Calculated net spin moment per atom and density of states near the Fermi level for crystals of space group F-43m

Below are the net spin moment per atom and density of states near the Fermi level of 9 crystals of space group F-43m. The calculations used LDA as implemented in GPAW 26.7.0.

| crystal | net moment per atom (μB) | DOS within 0.2 eV of the Fermi level (states/eV per atom) |
|---|---|---|
| MnCoIrGe | 1.2 | 0.37 |
| MnCoRhGe | 1.2 | 0.41 |
| Fe2CoGe | 1.2 | 0.54 |
| FeCoIrSi | 1.1 | 1.26 |
| FeCoRuSi | 1.1 | 0.64 |
| MnFeCoSi | 0.9 | 0.95 |
| TaMnAlRu | 0.2 | 0.88 |
| TaMnAlPt | 0.1 | 0.93 |
| CuAgRhRu | 0.0 | 1.63 |

The density of states near the Fermi level is highest for CuAgRhRu, at 1.63 states/eV per atom, and lowest for MnCoIrGe, at 0.37 states/eV per atom. The net spin moment per atom and the density of states near the Fermi level tend to move in opposite directions: a larger net spin moment per atom usually comes with a lower density of states near the Fermi level. FeCoIrSi and TaMnAlRu go against this tendency. FeCoIrSi has the larger net spin moment per atom (1.1 μB against 0.2 μB), yet its density of states near the Fermi level is higher: 1.26 states/eV per atom against 0.88 states/eV per atom. For the 3 entries that contain germanium, the mean density of states near the Fermi level comes to 0.44 states/eV per atom. The other entries average 1.05 states/eV per atom.